### Net spin moments per atom of crystals of space group Amm2

The values in the following table, the net spin moments per atom of 12 crystals of space group Amm2, were obtained from LDA calculations in FLEUR. The crystal structures had been relaxed beforehand with a different method, PBEsol. The mean atomic mass listed here follows from the formula and is not an outcome of the calculations.

| crystal | net moment per atom (μB) | mean atomic mass (u) |
|---|---|---|
| Ti3Mn3InBi | 0.43 | 79.0 |
| MnFePd3Pt3 | 1.06 | 126.9 |
| FeNiB2 | 0.17 | 34.0 |
| Eu2Rh4Si3As | 1.37 | 87.5 |
| MnFeNi9Pd | 0.87 | 62.1 |
| Ti3Mn3InAs | 0.51 | 62.3 |
| Al3CoNi4Si2 | 0.00 | 43.1 |
| FePtB2 | 0.21 | 68.1 |
| MnFeNi9Pt | 0.86 | 69.5 |
| MnFeCo3Pd3 | 1.48 | 75.9 |
| FeCoB2 | 0.15 | 34.1 |
| MnFeNi3Pd3 | 1.16 | 75.8 |

On the whole, the mean atomic mass is higher where the net spin moment per atom is larger, although the rule is not strict. MnFeNi9Pd and Ti3Mn3InBi provide a counterexample. The net spin moment per atom of MnFeNi9Pd is larger (0.87 μB against 0.43 μB), but the mean atomic mass of MnFeNi9Pd is lower (62.1 u against 79.0 u). The same departure appears when MnFeCo3Pd3 is set against MnFePd3Pt3, since MnFeCo3Pd3 has the larger net spin moment per atom of the two (1.48 μB versus 1.06 μB) while its mean atomic mass is lower, at 75.9 u as opposed to 126.9 u. At 1.48 μB, the net spin moment per atom of MnFeCo3Pd3 is the largest in the table. At the other end stands Al3CoNi4Si2, whose net spin moment per atom of 0.00 μB is the smallest. The 3 crystals that contain boron have a mean net spin moment per atom of 0.18 μB, against 0.86 μB for the others.